## Table of ionisation energy, mean nearest-neighbour distance and minimum direct gap: films that contain lithium

This table holds calculated ionisation energy, mean nearest-neighbour distance and minimum direct gap for 7 films that contain lithium. The method is PBE, and the program is the unnamed code.

| crystal | crystal structure | film | ionisation energy (eV) | mean nearest-neighbour distance (Å) | minimum direct gap (eV) |
|---|---|---|---|---|---|
| LiMgP(10-10) | P-62m | 22.7 Å | 3.8 | 2.5457 | 0.775 |
| LiZnP(110) | – | 14 Å, Li at the surface | 4.1 | 2.4524 | 1.340 |
| Li5Zn7Cu2P7(110) | – | 14 Å, Cu at the surface | 4.7 | 2.4380 | 0.569 |
| Li2S(110) | antifluorite | 8.1 Å | 5.4 | 2.4035 | 3.599 |
| LiLaTiO4(100) | P4/nmm | 5.6 Å | 4.6 | 2.0004 | 2.063 |
| LiNbO3(10-11) | – | 9 Å, O at the surface | 7.3 | 1.8893 | 3.759 |
| Li2GeO3(100) | Cmc2_1 | 14.5 Å | 6.2 | 1.8150 | 3.643 |

Of all entries, LiNbO3(10-11) has the largest minimum direct gap (3.759 eV) and Li5Zn7Cu2P7(110) the smallest (0.569 eV). By and large, the crystals with the larger minimum direct gap are those with the smaller mean nearest-neighbour distance. LiMgP(10-10) and Li5Zn7Cu2P7(110) break the pattern. The minimum direct gap of LiMgP(10-10) is larger (0.775 eV against 0.569 eV), but its mean nearest-neighbour distance is larger (2.5457 Å against 2.4380 Å). Li2S(110) and Li2GeO3(100) have nearly the same minimum direct gap (3.599 eV and 3.643 eV) but clearly different mean nearest-neighbour distances (2.4035 Å and 1.8150 Å). Averaged over the 3 crystals that contain phosphorus, the minimum direct gap is 0.895 eV. Over the remaining crystals it is 3.266 eV.